Elastic constant C13, formation energy and elastic constant C11 calculated for crystals that contain barium

In this example, 10 crystals that contain barium are compared. Their elastic constant C13, formation energy and elastic constant C11 were calculated with MACE-MPA-0+D3(BJ), using MACE.

| crystal | structure | C13 (GPa) | formation energy (eV/atom) | C11 (GPa) |
|---|---|---|---|---|
| BaSiN2 | P3m1 | 28.94 | -0.3489 | 76.8 |
| BaGeCO | P3m1 | 44.99 | -0.6158 | 120.5 |
| Ba2Ca2BiAsS | I4mm | 10.20 | -1.3670 | 87.2 |
| BaTiSO2 | P4/mmm | 49.83 | -2.5970 | 208.4 |
| BaSr2Si6N2O12 | P-3 | 29.93 | -2.8970 | 158.8 |
| BaSrZrSnO6 | P4/mmm | 76.04 | -2.9579 | 290.4 |
| BaHfAl2O6 | P4/mmm | 109.12 | -3.0821 | 285.6 |
| Ba2YNbO6 | P4/mmm | 67.78 | -3.2147 | 233.1 |
| Ba2YTaO6 | P4/mmm | 70.70 | -3.3331 | 243.7 |
| BaSr2ZrTi2O9 | P-3m1 | 104.54 | -3.3813 | 304.4 |

The highest elastic constant C11 in the table is found for BaSr2ZrTi2O9 (304.4 GPa), and the lowest elastic constant C11 for BaSiN2 (76.8 GPa). As a rule, crystals with a higher elastic constant C11 are seen to have a higher elastic constant C13 as well, although there are exceptions. An exception to this tendency is formed by Ba2Ca2BiAsS and BaSiN2. The elastic constant C11 of Ba2Ca2BiAsS is higher (87.2 GPa against 76.8 GPa), yet its elastic constant C13 (10.20 GPa) is lower than that of BaSiN2 (28.94 GPa).